Elastic constant C11, minimum optical phonon frequency and density of crystals that contain palladium: calculated values

Below are the elastic constant C11, minimum optical phonon frequency and density of 7 crystals that contain palladium, all calculated with PET-OMat-S using UPET.

| crystal | structure | C11 (GPa) | min. optical phonon at Γ (cm⁻¹) | density (g/cm³) |
|---|---|---|---|---|
| NiPdBi2 | P-3m1 | 122.0 | 86 | 11.290 |
| V3Pd | Cu3Au type | 155.2 | 139 | 7.675 |
| Co3Ni2Pd2 | R3m | 322.8 | 52 | 9.776 |
| FePd | WC type | 238.0 | 126 | 9.723 |
| Ni2Cu3Pd4Sn3 | P3m1 | 196.6 | 23 | 9.961 |
| YPd4B | P6/mmm | 214.8 | 52 | 8.983 |
| ZrPdGe | half-Heusler | 171.9 | 177 | 7.635 |

The minimum optical phonon frequency and the density tend to move in opposite directions in this set. The tendency does not hold for NiPdBi2 and Co3Ni2Pd2. With 86 cm⁻¹ against 52 cm⁻¹, NiPdBi2 has the higher minimum optical phonon frequency, but its density, 11.290 g/cm³, is higher than that of Co3Ni2Pd2, 9.776 g/cm³. The mean density is 10.342 g/cm³ for the 3 crystals that contain nickel and 8.504 g/cm³ for all other crystals in the table. The highest density in the table belongs to NiPdBi2 (11.290 g/cm³), the lowest to ZrPdGe (7.635 g/cm³).